### Computed values: transverse speed of sound and bulk modulus of crystals of space group Imm2

Below you will find 8 crystals of space group Imm2. Their transverse speed of sound and bulk modulus were calculated with SevenNet-0, and SevenNet was the program used. Keep in mind that these calculations say nothing about whether every crystal here can actually be made. Some are known only on paper.

```json
[
  {"crystal": "TaNbAsP", "transverse speed of sound (km/s)": 2.6, "bulk modulus (GPa)": 171.21},
  {"crystal": "TaNb3N4", "transverse speed of sound (km/s)": 3.1, "bulk modulus (GPa)": 304.63},
  {"crystal": "Cd2HgSe3", "transverse speed of sound (km/s)": 1.4, "bulk modulus (GPa)": 43.74},
  {"crystal": "Cd2HgTe3", "transverse speed of sound (km/s)": 1.3, "bulk modulus (GPa)": 34.20},
  {"crystal": "Mg2Zn2SiGeO8", "transverse speed of sound (km/s)": 4.1, "bulk modulus (GPa)": 171.72},
  {"crystal": "Cd2HgS3", "transverse speed of sound (km/s)": 1.3, "bulk modulus (GPa)": 49.16},
  {"crystal": "Zn4Cd3O7", "transverse speed of sound (km/s)": 2.2, "bulk modulus (GPa)": 114.22},
  {"crystal": "YSc2In2N5", "transverse speed of sound (km/s)": 3.7, "bulk modulus (GPa)": 173.57}
]
```

A quick scan shows that the bulk modulus ranges from 34.20 GPa for Cd2HgTe3 up to 304.63 GPa for TaNb3N4. Next, compare transverse speed of sound and bulk modulus. In this table, a higher transverse speed of sound usually goes along with a higher bulk modulus. Not every pair follows it. Compare Mg2Zn2SiGeO8 and TaNb3N4: the transverse speed of sound of Mg2Zn2SiGeO8 is 4.1 km/s, that of TaNb3N4 is 3.1 km/s, but for the bulk modulus we find 171.72 GPa for Mg2Zn2SiGeO8 and 304.63 GPa for TaNb3N4, so the bulk modulus of Mg2Zn2SiGeO8 is lower. Here is a series in which only one element moves down its group: Cd2HgS3 49.16 GPa, Cd2HgSe3 43.74 GPa, Cd2HgTe3 34.20 GPa. The bulk modulus drops with each step.